The table covers 11 crystals that contain nitrogen. Their density and mean nearest-neighbour distance were not measured but calculated, using optB88-vdW as implemented in CP2K 2026.2. The mean atomic mass was worked out from the formula and was not part of the computed results.

```
crystal,structure,mean atomic mass (u),density (g/cm³),mean nearest-neighbour distance (Å)
TaNbN2,Pmm2,75.5,11.4,2.229
GaN,rock salt,41.9,7.0,2.147
InN,rock salt,64.4,8.1,2.368
YAl2N3,Immm,30.8,4.7,2.078
AlB3N4,Imm2,14.4,2.3,1.504
AlN,rock salt,20.5,4.1,2.032
B2PN,Cmm2,16.7,2.1,1.564
TaNbCN,Cm,75.0,11.0,2.236
LuN,rock salt,94.5,11.7,2.373
HfTaCN,R3m,96.4,14.0,2.229
Zr3CN2,Immm,52.3,6.9,2.317
```

In most pairs of crystals, the one with the larger mean nearest-neighbour distance also had the higher mean atomic mass. Not every pair followed it. InN had a larger mean nearest-neighbour distance than HfTaCN (2.368 Å against 2.229 Å), but a mean atomic mass of 64.4 u, which was lower than the 96.4 u of HfTaCN. The mean nearest-neighbour distance was largest for LuN and smallest for AlB3N4, with values of 2.373 Å and 1.504 Å.